The following table reports calculated Fermi velocity, product of resistivity and mean free path and Drude plasma energy for 8 crystals of space group Cmcm, obtained with PBEsol in Quantum ESPRESSO 7.5.

```
crystal  mean Fermi velocity (×10⁵ m/s)  resistivity × mean free path (×10⁻¹⁶ Ω m²)  Drude plasma energy (eV)
WB                                6.579                                         7.0                       7.4
MoB                               5.758                                         7.1                       6.9
NiP                               6.466                                         7.9                       6.8
AlNi                              6.117                                         8.7                       6.2
NiB                               4.849                                        11.0                       4.9
NbB                               5.935                                        14.3                       4.8
VB                                3.920                                        13.0                       4.1
ScSi                              4.304                                        14.7                       3.9
```

Of all entries, the Fermi velocity is highest for WB, at 6.579 ×10⁵ m/s, and lowest for VB, at 3.920 ×10⁵ m/s. The Fermi velocity and the Drude plasma energy are positively correlated: where the Fermi velocity is higher, the Drude plasma energy is usually higher too. This trend is not without exceptions. AlNi has a higher Fermi velocity than MoB (6.117 ×10⁵ m/s against 5.758 ×10⁵ m/s), yet its Drude plasma energy is lower (6.2 eV against 6.9 eV).